## Calculated effective hole mass, shear modulus, elastic constant C12 and elastic constant C13 of crystals of three elements

This table contains 9 crystals of three elements together with their effective hole mass, shear modulus, elastic constant C12 and elastic constant C13. None of the values were taken from elsewhere, since I calculated all of them with PBEsol in VASP.

| crystal | structure | hole mass (mₑ) | shear modulus (GPa) | C12 (GPa) | C13 (GPa) |
|---|---|---|---|---|---|
| LiSe3I | P6_3 | 1.6 | 2.91 | 6 | -1.0 |
| Ba2PI | R-3m | 1.2 | 15.28 | 17 | 20.0 |
| Mg4ZnO5 | I4/mmm | 0.8 | 113.49 | 64 | 104.9 |
| LiInS2 | P3m1 | 0.8 | 14.33 | 36 | 20.0 |
| CaPbO2 | P-6m2 | 0.7 | 34.35 | 92 | 56.5 |
| HfZnN2 | R-3m | 0.6 | 56.15 | 140 | 105.5 |
| KYS2 | R-3m | 0.5 | 30.04 | 26 | 25.8 |
| LaTlS2 | R-3m | 0.4 | 23.01 | 28 | 32.6 |
| Al2AsP | I-42d | 0.3 | 42.51 | 60 | 60.4 |

The shear modulus ranges from 2.91 GPa for LiSe3I to 113.49 GPa for Mg4ZnO5. When I compared the elastic constant C13 with the shear modulus, a higher elastic constant C13 was most of the time linked to a higher shear modulus.

An example that breaks the pattern is HfZnN2 compared with Mg4ZnO5. Its elastic constant C13 (105.5 GPa) is higher than that of Mg4ZnO5 (104.9 GPa), and still its shear modulus (56.15 GPa) is lower than the 113.49 GPa of Mg4ZnO5. A similar elastic constant C13 does not mean a similar shear modulus here. Mg4ZnO5 and HfZnN2 have elastic constants C13 of 104.9 GPa and 105.5 GPa, but shear moduli of 113.49 GPa and 56.15 GPa.